Listed below are 10 crystals that contain cobalt. For each, the net spin moment per atom and density of states near the Fermi level were calculated with vdW-DF-cx, using VASP 6.6.1. These calculations start from structures relaxed with PBEsol.

| crystal | net moment per atom (μB) | DOS within 0.2 eV of the Fermi level (states/eV per atom) |
|---|---|---|
| InCo4Bi (P-6m2) | 0.56 | 1.70 |
| MnFeCo (P3m1) | 0.06 | 1.40 |
| FeCo2Ni (P4/mmm) | 1.56 | 1.15 |
| Fe3Co3Ni2 (Pmmm) | 1.69 | 1.00 |
| AlCo (R-3m) | 0.30 | 0.91 |
| FeCo (CsCl type) | 2.24 | 0.85 |
| MnCoGe2 (C2/m) | 0.18 | 0.67 |
| MnCoMo2Ge2 (P3m1) | 0.50 | 0.65 |
| CoRuSi2 (P2_1) | 0.18 | 0.61 |
| CaCo2As2 (I4/mmm) | 0.24 | 0.58 |

The highest density of states near the Fermi level in the table belongs to InCo4Bi, at 1.70 states/eV per atom. The lowest belongs to CaCo2As2, at 0.58 states/eV per atom. No clear link between the density of states near the Fermi level and the net spin moment per atom appears in these data.